## Computed values: effective electron mass and minimum direct gap of crystals that contain indium

This table holds calculated effective electron mass and minimum direct gap for 12 crystals that contain indium. The method was SCAN, run in GPAW 26.7.0. The geometries come from an earlier relaxation with PBEsol. Unlike the other values, the mean atomic mass is simply worked out from the formula.

| crystal | structure | electron mass (mₑ) | mean atomic mass (u) | minimum direct gap (eV) |
|---|---|---|---|---|
| Sc2InBiO6 | Cm | 1.42 | 50.97 | 3.011 |
| GaInCu2O4 | P-3m1 | 0.47 | 46.95 | 1.456 |
| Y2InN3 | P-3m1 | 0.44 | 55.78 | 2.383 |
| Sc2GaInO6 | Cm | 0.43 | 37.04 | 3.360 |
| ScInN2 | Pm | 0.38 | 46.95 | 2.045 |
| Al2GaInO6 | R3 | 0.33 | 33.45 | 3.765 |
| Ga3In5Se8 | C2 | 0.32 | 88.44 | 0.960 |
| In2BP3 | I-4m2 | 0.32 | 55.56 | 0.579 |
| InB3P4 | I-42m | 0.30 | 33.89 | 0.835 |
| KInSe2 | I4/mcm | 0.25 | 77.97 | 2.274 |
| Ga2In4As3P3 | Cm | 0.05 | 76.37 | 0.560 |
| GaIn2As2P | Cm | 0.03 | 80.03 | 0.448 |

- Of all the crystals here, Sc2InBiO6 has the largest effective electron mass: 1.42 mₑ. At the other end sits GaIn2As2P, with 0.03 mₑ.
- On the whole, a crystal with a larger effective electron mass also has a larger minimum direct gap. This is a tendency, not a law.
- Compare GaInCu2O4 and Al2GaInO6. GaInCu2O4 has the larger effective electron mass, 0.47 mₑ against 0.33 mₑ. But its minimum direct gap, 1.456 eV, is smaller than the 3.765 eV of Al2GaInO6.
- The mean effective electron mass is 0.74 mₑ for the 3 crystals that contain scandium, and 0.28 mₑ for the rest.